The table lists the density of states near the Fermi level and substitution energy of 7 iodine-doped crystals, as calculated with rev-vdW-DF2 in Quantum ESPRESSO.

| crystal | crystal structure | defect | DOS within 0.4 eV of the Fermi level (states/eV per atom) | substitution energy (eV) |
|---|---|---|---|---|
| TaWS4 | P-6m2 | I-doped, cell of 24 atoms | 0.25 | 0.62 |
| TaWSe4 | P-6m2 | I-doped, cell of 24 atoms | 0.26 | 0.07 |
| ZrHf2Te2Se4 | P3m1 | I-doped, cell of 36 atoms | 0.29 | 0.42 |
| NbMoSe2S2 | P3m1 | I-doped, cell of 24 atoms | 0.32 | 0.00 |
| Pd2Se3S | P2_1 | I-doped, cell of 24 atoms | 0.36 | 0.81 |
| TaPtSe4 | P-3m1 | I-doped, cell of 24 atoms | 0.44 | 0.69 |
| TiMoTe4 | P-6m2 | I-doped, cell of 24 atoms | 0.46 | 0.15 |

The highest substitution energy in the table is found for I-doped Pd2Se3S (0.81 eV), the lowest for I-doped NbMoSe2S2 (0.00 eV). For these crystals, the substitution energy cannot be judged from the density of states near the Fermi level, as no clear trend is seen. Defect energies are given for neutral defects, with atoms exchanged with the pure elements.